Data for crystals of space group Fmmm: maximum atomic spin moment, density and volume per atom

I used the unnamed code with r2SCAN to calculate the maximum atomic spin moment, density and volume per atom of 10 crystals of space group Fmmm. The table collects the results. No calculation was needed for the mean atomic mass, since the formula fixes it.

| crystal | max. spin moment of an atom (μB) | mean atomic mass (u) | density (g/cm³) | volume per atom (Å³) |
|---|---|---|---|---|
| VZn3 | 2.3 | 61.77 | 7.3 | 14.136 |
| Cr2Pd3Pt3 | 3.3 | 126.06 | 14.2 | 14.712 |
| Mn3CuO4 | 3.2 | 36.54 | 5.4 | 11.291 |
| Al2Ni3Pt3 | 0.6 | 101.91 | 13.0 | 13.005 |
| NiCu3O4 | 0.6 | 39.17 | 6.2 | 10.474 |
| Fe2Co3Ni3 | 3.0 | 58.07 | 8.8 | 10.920 |
| Mn2Fe3Pd7 | 4.1 | 85.20 | 9.8 | 14.463 |
| MnFe4Co6Ni4Pd | 3.5 | 60.82 | 8.8 | 11.477 |
| MnCu3O4 | 3.3 | 38.70 | 5.8 | 11.057 |
| Fe2Co3Pt3 | 3.3 | 109.22 | 13.8 | 13.116 |

In this table the largest volume per atom belongs to Cr2Pd3Pt3, with 14.712 Å³, and the smallest volume per atom to NiCu3O4, with 10.474 Å³. As a rule, the volume per atom and the mean atomic mass rise together in this table, though not in every case.

I note VZn3 and Al2Ni3Pt3 as one departure from the rule. The volume per atom of VZn3 (14.136 Å³) is larger than that of Al2Ni3Pt3 (13.005 Å³), and still its mean atomic mass, 61.77 u, is lower than 101.91 u. Averaged over the 3 crystals that contain copper, the volume per atom is 10.941 Å³. For the rest it is 13.118 Å³.